### Computed elastic constant C11, elastic constant C44, volume per atom and elastic constant C33, crystals that contain mercury

This table gives calculated elastic constant C11, elastic constant C44, volume per atom and elastic constant C33 of 8 crystals that contain mercury. The calculations were done with SevenNet-l3i5+D3(BJ) in SevenNet 0.13.0.

| crystal | structure | C11 (GPa) | C44 (GPa) | volume per atom (Å³) | C33 (GPa) |
|---|---|---|---|---|---|
| HgPb2I6 | P3m1 | 19 | 3.7 | 39.596 | 17.97 |
| CdHgTeSe | R3m | 60 | 8.5 | 32.020 | 61.23 |
| HgS | P6_3mc | 71 | 9.6 | 26.058 | 78.64 |
| ZnHgTeSe | R3m | 71 | 10.6 | 28.705 | 81.38 |
| Zn3HgTe4 | P3m1 | 64 | 12.8 | 29.901 | 90.60 |
| HgI | I4/mmm | 16 | 6.2 | 35.138 | 97.27 |
| ZnHgSe2 | P6_3mc | 68 | 12.8 | 26.021 | 99.20 |
| MgZn3HgS5 | R3m | 96 | 17.7 | 21.263 | 117.30 |

No crystal in the table exceeds the volume per atom of HgPb2I6, 39.596 Å³, and none falls below that of MgZn3HgS5, 21.263 Å³. Crystals with higher elastic constants C11 mostly have smaller volumes per atom. Compare ZnHgTeSe and ZnHgSe2. With 71 GPa, the elastic constant C11 of ZnHgTeSe is higher than the 68 GPa of ZnHgSe2, yet its volume per atom, 28.705 Å³, is larger than 26.021 Å³. Crystals that contain zinc, 4 in number, average 26.473 Å³ in volume per atom, compared with 33.203 Å³ for the rest.